### Crystals that contain copper: density, minimum direct gap and volume per atom

The table lists 7 crystals that contain copper with their density, minimum direct gap and volume per atom. We calculate all values with HSE06 in the unnamed plane-wave code.

```
crystal             density (g/cm³)  minimum direct gap (eV)  volume per atom (Å³)
CdCu2GeTe4 (I-42m)              5.9                     0.75                 28.90
InCuSe2 (I-42d)                 5.6                     0.84                 24.89
Cu2ZnSnSe4 (I-4)                5.5                     0.87                 23.48
ZnInCuSe3 (Cm)                  5.5                     0.96                 24.32
CaCu2Te2 (P-3m1)                5.8                     2.18                 24.27
CaCu2S2 (P-3m1)                 4.4                     2.38                 17.47
CuBC4N4 (P-43m)                 1.8                     4.95                 16.07
```

CdCu2GeTe4 has the highest density in the table, at 5.9 g/cm³. CuBC4N4 has the lowest, at 1.8 g/cm³. Crystals with a higher density mostly have a larger volume per atom as well. An exception is CaCu2Te2 against InCuSe2. Its density is higher (5.8 g/cm³ against 5.6 g/cm³), yet its volume per atom is smaller (24.27 Å³ against 24.89 Å³). Density follows from two numbers: the mean atomic mass and the volume per atom. Divide the first by the second. With u and Å³, multiply by 1.6605 for g/cm³.